### Crystals of space group Cmmm and their density of states at the Fermi level and degree of spin polarisation near the Fermi level

Here we collect the density of states at the Fermi level and degree of spin polarisation near the Fermi level of 6 crystals of space group Cmmm. The values come from calculations with PBE, run in VASP.

<table>
<tr><th>crystal</th><th>DOS at the Fermi level (states/eV per atom)</th><th>degree of spin polarisation (%)</th></tr>
<tr><td>CoAg</td><td>1.1</td><td>73.3</td></tr>
<tr><td>Fe3Co2Pt</td><td>1.0</td><td>71.9</td></tr>
<tr><td>Fe5Pt</td><td>0.6</td><td>48.1</td></tr>
<tr><td>NbVO4</td><td>0.5</td><td>84.6</td></tr>
<tr><td>TiVO4</td><td>0.5</td><td>99.6</td></tr>
<tr><td>TaVO4</td><td>0.5</td><td>95.5</td></tr>
</table>

Of all crystals here, TiVO4 has the highest degree of spin polarisation near the Fermi level, with 99.6 %. At the other end is Fe5Pt, with 48.1 %. The density of states at the Fermi level and the degree of spin polarisation near the Fermi level tend to move in opposite directions. A higher density of states at the Fermi level usually goes with a lower degree of spin polarisation near the Fermi level. An exception is CoAg. Its density of states at the Fermi level of 1.1 states/eV per atom is higher than the 0.6 states/eV per atom of Fe5Pt. Its degree of spin polarisation near the Fermi level of 73.3 % is higher than the 48.1 % of Fe5Pt.